The numbers below are calculated, not measured. They give bulk modulus, maximum zone-centre phonon frequency without LO shift and Debye temperature for 12 crystals of space group Fm-3m, from SevenNet-0 runs in SevenNet 0.13.0.

| crystal | bulk modulus (GPa) | max. phonon at Γ, no LO shift (cm⁻¹) | elastic Debye temperature (K) |
|---|---|---|---|
| Li3Y | 23.0 | 256 | 250.7 |
| Sr6SnPbO2 | 43.3 | 264 | 215.1 |
| HfNbCl6 | 36.1 | 356 | 233.1 |
| La2VCuS6 | 85.6 | 443 | 251.6 |
| Ca6SnO8 | 97.0 | 502 | 541.6 |
| Ca6ZrO8 | 97.9 | 587 | 558.0 |
| Ba2NaRuO6 | 76.6 | 688 | 340.3 |
| Ba2NbAlO6 | 153.3 | 727 | 506.1 |
| ScPb2SbO6 | 146.2 | 757 | 416.9 |
| BaCaHf2O6 | 165.6 | 823 | 496.9 |
| Na2NbVO6 | 171.2 | 859 | 656.1 |
| Ca2MgSO6 | 159.8 | 969 | 682.1 |

There is a rough trend. A higher maximum zone-centre phonon frequency without LO shift mostly comes with a higher bulk modulus. The trend breaks for Ba2NaRuO6 and Ca6SnO8. Their maximum zone-centre phonon frequencies without LO shift are 688 cm⁻¹ and 502 cm⁻¹, their bulk moduli 76.6 GPa and 97.0 GPa. So Ba2NaRuO6 has the higher maximum zone-centre phonon frequency without LO shift but a lower bulk modulus. The mean maximum zone-centre phonon frequency without LO shift is 686 cm⁻¹ for the 9 crystals that contain oxygen. For all others it is 352 cm⁻¹. For maximum zone-centre phonon frequency without LO shift, Ca2MgSO6 is at the top with 969 cm⁻¹. Li3Y is at the bottom with 256 cm⁻¹.

These calculations do not show whether all of these crystals can be made. Some exist only on paper.